Calculations with PBE in GPAW provided the density of states near the Fermi level and work function of the 11 films with (001) faces collected in the following table. The crystal structures used in these calculations had previously been relaxed with PBEsol.

\begin{tabular}{lrrrr}
\hline
crystal & crystal structure & film & DOS within 0.2 eV of the Fermi level (states/eV per atom) & work function (eV) \\
\hline
CoP(001) & Pnma & 5.5 Å & 0.67 & 5.0 \\
CoS2(001) & Pa-3 & 10.8 Å & 0.56 & 4.8 \\
AlAs(001) & – & 8 Å, Al at the surface & 0.53 & 4.7 \\
PtSi(001) & Pnma & 11.8 Å & 0.28 & 4.7 \\
WMo2(001) & – & 13 Å, Mo at the surface & 0.77 & 4.5 \\
RuO2(001) & rutile & 6.2 Å & 0.58 & 4.5 \\
Si2C(001) & Fd-3m & 10.1 Å & 0.36 & 4.0 \\
MgAl2Cu(001) & Cmcm & 7.0 Å & 0.40 & 4.0 \\
LiCoAs(001) & P4/nmm & 12.1 Å & 0.73 & 2.9 \\
ScS(001) & rock salt & 12.9 Å & 0.52 & 2.8 \\
ZrN(001) & rock salt & 4.6 Å & 0.46 & 2.5 \\
\hline
\end{tabular}

Within this table, the work function and the density of states near the Fermi level show no clear relation to each other. The values of the density of states near the Fermi level span the interval between 0.28 states/eV per atom, found for PtSi(001), and 0.77 states/eV per atom, found for WMo2(001).